This table holds density of states near the Fermi level and maximum atomic spin moment for 6 films with (0001) faces. The values come from LDA (VWN) calculations run in FLEUR. All structures used here come from a prior relaxation with PBE.

```
crystal       crystal structure                     film  DOS within 0.2 eV of the Fermi level (states/eV per atom)  max. spin moment of an atom (μB)
Co(0001)                    hcp                    8.0 Å                                                      0.871                               1.7
Co5Ir2(0001)                  –  14 Å, Ir at the surface                                                      1.100                               1.7
NiPdIr(0001)                  –  13 Å, Pd at the surface                                                      1.495                               0.4
NiIr2(0001)                   –  13 Å, Ir at the surface                                                      1.670                               0.0
NiRhIr(0001)                  –  13 Å, Rh at the surface                                                      1.708                               0.5
TbY2(0001)                    –    9 Å, Y at the surface                                                      4.271                               6.0
```

Knowing the maximum atomic spin moment of a crystal in this table tells little about its density of states near the Fermi level.